# Density and Fermi velocity of crystals of two elements

SIESTA calculations with PBEsol gave the density and Fermi velocity of the 13 crystals of two elements tabulated below.

\begin{tabular}{lrr}
\hline
crystal & density (g/cm³) & mean Fermi velocity (×10⁵ m/s) \\
\hline
Cu3Pt (Pmmm) & 13.0 & 6.890 \\
WC (zinc blende) & 12.8 & 4.649 \\
Pd3Sn (Fm-3m) & 11.5 & 8.343 \\
FePd (R-3m) & 10.1 & 3.874 \\
FePd (CsCl type) & 9.9 & 2.681 \\
FeNi (WC type) & 8.8 & 3.327 \\
AlCu3 (Cu3Au type) & 7.5 & 10.972 \\
YAg (Cmcm) & 7.0 & 3.199 \\
FeS (NiAs type) & 6.2 & 2.563 \\
GaSe (rock salt) & 6.0 & 9.947 \\
AlSb (Pmmn) & 5.3 & 7.323 \\
CoSi (zinc blende) & 4.5 & 5.766 \\
MgTi (R-3m) & 3.2 & 2.730 \\
\hline
\end{tabular}

Cu3Pt has the highest density in the table (13.0 g/cm³), MgTi the lowest density (3.2 g/cm³). In this table, the Fermi velocity does not follow the density in any clear way.